# Table: mean nearest-neighbour distance and density of states near the Fermi level for films with (100) faces

For this entry we calculated the mean nearest-neighbour distance and density of states near the Fermi level of 14 films with (100) faces, using r2SCAN as implemented in the unnamed code.

```
crystal        crystal structure                     film  mean nearest-neighbour distance (Å)  DOS within 0.2 eV of the Fermi level (states/eV per atom)
TiWO4(100)                  Pmma                    5.9 Å                                1.860                                                      0.166
AlCu(100)                   C2/m                   10.9 Å                                2.443                                                      0.270
Al2Cu(100)                I4/mcm                   15.2 Å                                2.481                                                      0.346
In(100)                   I4/mmm                   16.8 Å                                3.249                                                      0.378
La4InTe3(100)             I4/mmm                   12.8 Å                                3.194                                                      0.411
CoCuGe2(100)              Pmn2_1                    5.2 Å                                2.302                                                      0.499
NiPtGe(100)                 Pmmn                    9.8 Å                                2.354                                                      0.503
ThCoSi3(100)                I4mm                    6.2 Å                                2.396                                                      0.548
TiAl2(100)                  Cmmm                    9.8 Å                                2.735                                                      0.585
CaCo2Si2(100)                  –  10 Å, Co at the surface                                2.375                                                      0.612
Sc5GeTe4(100)               I4/m                    9.1 Å                                2.746                                                      0.615
LaCo2Ge2(100)             I4/mmm                    8.0 Å                                2.428                                                      0.619
Zr3HfN4(100)                Imm2                    4.7 Å                                2.112                                                      0.621
ZrTi2O(100)                 Cmmm                    9.3 Å                                2.133                                                      0.810
```

- In this table, the mean nearest-neighbour distance and the density of states near the Fermi level show no clear relation to each other.
- The mean density of states near the Fermi level is 0.372 states/eV per atom among the 3 crystals that contain copper and 0.533 states/eV per atom among the rest.
- Of all the entries, ZrTi2O(100) has the highest density of states near the Fermi level, at 0.810 states/eV per atom, and TiWO4(100) has the lowest, at 0.166 states/eV per atom.
- The mean nearest-neighbour distance barely differs between AlCu(100) (2.443 Å) and LaCo2Ge2(100) (2.428 Å). The density of states near the Fermi level does: 0.270 states/eV per atom against 0.619 states/eV per atom.